Listed below are 19 crystals that contain indium with their heat capacity at 300 K and estimated Vickers hardness, all calculated in VASP with PBEsol.

| crystal | isobaric heat capacity at 300 K (J/(K·mol of atoms)) | estimated Vickers hardness (GPa) |
|---|---|---|
| GaIn2Sb3 (I-4m2) | 24.2 | 3.40 |
| In4SbAs3 (I-42m) | 24.0 | 3.72 |
| GaIn2SbAs2 (I-4m2) | 23.9 | 3.92 |
| In2SbP (P3m1) | 23.7 | 3.48 |
| InAlSb2 (P-4m2) | 23.6 | 3.70 |
| GaIn3As3P (R3m) | 23.5 | 4.45 |
| AlIn3As4 (P-4m2) | 23.5 | 4.32 |
| AlIn3As4 (I-42m) | 23.4 | 4.45 |
| AlGaIn2As4 (P-42m) | 23.3 | 4.92 |
| In3AsP2 (Imm2) | 23.1 | 4.58 |
| AlInAs2 (P-4m2) | 23.0 | 4.85 |
| GaIn2P3 (P3m1) | 22.5 | 5.52 |
| Ga2InP3 (P3m1) | 22.2 | 6.58 |
| AlIn3P4 (I-42m) | 22.2 | 5.33 |
| In4AsN3 (P-43m) | 21.4 | 5.51 |
| Al3InP4 (R3m) | 21.2 | 6.27 |
| Al2InP2N (P3m1) | 20.3 | 6.81 |
| GaIn3N4 (Cm) | 19.3 | 9.39 |
| InAlN2 (Cm) | 17.7 | 11.87 |

GaIn2Sb3 has the highest heat capacity at 300 K in the table (24.2 J/(K·mol of atoms)). The lowest belongs to InAlN2 (17.7 J/(K·mol of atoms)). Where the estimated Vickers hardness is higher, the heat capacity at 300 K is usually lower. One exception is In4SbAs3. It has a higher estimated Vickers hardness than In2SbP, 3.72 GPa against 3.48 GPa, but a higher heat capacity at 300 K, 24.0 J/(K·mol of atoms) against 23.7 J/(K·mol of atoms). Crystals that contain nitrogen, 4 in number, average 19.7 J/(K·mol of atoms) in heat capacity at 300 K. The remaining ones average 23.2 J/(K·mol of atoms).